The density of states near the Fermi level, substitution energy and distance to the site's neighbours of 9 point defects in crystals that contain silicon fill the table below. None of these numbers is measured. The unnamed code computes them all with PBE.

```
crystal     crystal structure                      defect  DOS within 0.4 eV of the Fermi level (states/eV per atom)  substitution energy (eV)  mean distance to neighbours (Å)
NbSiC2                   P3m1   P-doped, cell of 32 atoms                                                       0.29                      -0.3                            2.219
ZrTi3Si4               Cmc2_1  Ni-doped, cell of 32 atoms                                                       0.51                       0.7                            2.581
Si2GeC                   P3m1   P-doped, cell of 48 atoms                                                       0.19                      -0.6                            2.344
Ti2CoNiSi8               Cmmm  Zr-doped, cell of 24 atoms                                                       0.38                      -0.1                            2.738
Co4NiSi10                C2/m  Ir-doped, cell of 30 atoms                                                       0.30                       0.1                            2.446
CoPtSi4                  R-3m  Fe-doped, cell of 24 atoms                                                       0.26                       0.3                            2.329
ZrSi2                    Fddd  Ga-doped, cell of 36 atoms                                                       0.38                       0.5                            2.996
V2Si3C5                  P3m1  Sb-doped, cell of 40 atoms                                                       0.39                       3.1                            2.090
WSiC2                  P6_3mc  Bi-doped, cell of 32 atoms                                                       0.38                       3.7                            2.290
```

Where the substitution energy is higher, the density of states near the Fermi level tends to be higher too. The trend does not hold for Fe-doped CoPtSi4 and Zr-doped Ti2CoNiSi8. The substitution energy of Fe-doped CoPtSi4 (0.3 eV) exceeds that of Zr-doped Ti2CoNiSi8 (-0.1 eV), while the density of states near the Fermi level of Fe-doped CoPtSi4 (0.26 states/eV per atom) is lower than the 0.38 states/eV per atom of Zr-doped Ti2CoNiSi8. Ni-doped ZrTi3Si4 has the highest density of states near the Fermi level in the table, 0.51 states/eV per atom, while P-doped Si2GeC has the lowest, 0.19 states/eV per atom. Each defect is neutral, and its energy describes the exchange of atoms with the pure elements.